Calculated distance to the site's neighbours, substitution energy and change in volume per atom of phosphorus-doped crystals

For 6 phosphorus-doped crystals, the table gives the distance to the site's neighbours, substitution energy and change in volume per atom as calculated with PET-OMat-S. The calculations were run in UPET.

```
crystal,crystal structure,defect,mean distance to neighbours (Å),substitution energy (eV),change in volume (%)
HfS2,I4_1/amd,"P-doped, cell of 24 atoms",2.57,2.52,0.3
Zn3SeS2,C222_1,"P-doped, cell of 24 atoms",2.31,1.92,0.6
Au2S,Pn-3m,"P-doped, cell of 24 atoms",2.28,0.58,0.7
Sn,diamond,"P-doped, cell of 32 atoms",2.69,0.44,-1.1
TiSiC2,R3m,"P-doped, cell of 28 atoms",2.30,0.16,3.3
Ca2Si3C,R32,"P-doped, cell of 24 atoms",2.41,-1.60,5.0
```

Looking at the change in volume per atom column, P-doped Ca2Si3C comes out on top with 5.0 % and P-doped Sn at the bottom with -1.1 %. Across most of the table, the crystals with a larger change in volume per atom are the ones with a lower substitution energy. One exception is P-doped Zn3SeS2 compared with P-doped Sn: its change in volume per atom is larger, 0.6 % against -1.1 %, but its substitution energy of 1.92 eV is higher than the 0.44 eV of P-doped Sn. Taken together, the 3 crystals in the table that contain sulfur have a mean change in volume per atom of 0.5 %. For the other crystals, the mean is 2.4 %.